### Effective hole mass, shear modulus and transverse speed of sound for a set of crystals of space group C2

Here are calculated values for 6 crystals of space group C2, covering effective hole mass, shear modulus and transverse speed of sound, obtained with PBEsol using the unnamed code.

| crystal | hole mass (mₑ) | shear modulus (GPa) | transverse speed of sound (km/s) |
|---|---|---|---|
| Cd2SiGeAs2P2 | 0.15 | 34.2 | 2.6 |
| ZnCu2SiSe2S2 | 0.35 | 33.5 | 2.6 |
| Ga2Cu2TeS3 | 0.25 | 34.0 | 2.6 |
| ZnAg2SiSe2S2 | 0.98 | 20.1 | 2.0 |
| Ge3SnS8 | 0.62 | 11.7 | 1.9 |
| ZnAu2SiSe2S2 | 0.64 | 19.0 | 1.7 |

Crystals with a higher transverse speed of sound tend to have a higher shear modulus as well, though the trend is not strict. One pair that goes against the trend is Ge3SnS8 and ZnAu2SiSe2S2. The transverse speed of sound is 1.9 km/s for Ge3SnS8 and 1.7 km/s for ZnAu2SiSe2S2, while the shear modulus is 11.7 GPa and 19.0 GPa, so the shear modulus of Ge3SnS8 is lower despite its higher transverse speed of sound. Along ZnCu2SiSe2S2 2.6 km/s, ZnAg2SiSe2S2 2.0 km/s, ZnAu2SiSe2S2 1.7 km/s, where a single element is replaced by the next one down its group, the transverse speed of sound drops steadily.